Point defects in crystals that contain scandium: density of states near the Fermi level, change in volume per atom and distance to the site's neighbours

For 10 point defects in crystals that contain scandium, we calculated the density of states near the Fermi level, change in volume per atom and distance to the site's neighbours with r2SCAN, using VASP. The results are collected in the table below.

```
crystal	crystal structure	defect	DOS within 0.4 eV of the Fermi level (states/eV per atom)	change in volume (%)	mean distance to neighbours (Å)
ScN	rock salt	Ta-doped, cell of 32 atoms	0.12	-1.03	2.162
ScZr	P3m1	20% W	1.26	-4.64	3.098
ScGa2InSe6	P-3m1	As-doped, cell of 30 atoms	0.26	0.43	2.431
Sc2Al	P6_3/mmc	Zn-doped, cell of 36 atoms	0.99	-0.23	3.081
Sc8CN3	R-3m	Ta-doped, cell of 24 atoms	0.58	-1.71	2.171
YSc6N7	R-3m	4.76% O	0.07	-0.25	2.316
Sc3InN2	P6_3/mmc	25% P	0.32	8.46	2.520
ScAuSi	P-6m2	In-doped, cell of 24 atoms	0.43	2.27	2.630
Sc2C	CdI2 type	25% Ge	0.82	10.58	2.576
ScNbSi	Fmmm	25% Al	0.66	2.11	2.758
```

As a rule, the density of states near the Fermi level tends to be higher where the distance to the site's neighbours is larger. Against the tendency, the density of states near the Fermi level of As-doped ScGa2InSe6 is lower than that of Ta-doped Sc8CN3 (0.26 states/eV per atom against 0.58 states/eV per atom), even though As-doped ScGa2InSe6 has the larger distance to the site's neighbours (2.431 Å against 2.171 Å). ScZr with 20% W has the largest distance to the site's neighbours in the table, 3.098 Å, and Ta-doped ScN the smallest, 2.162 Å.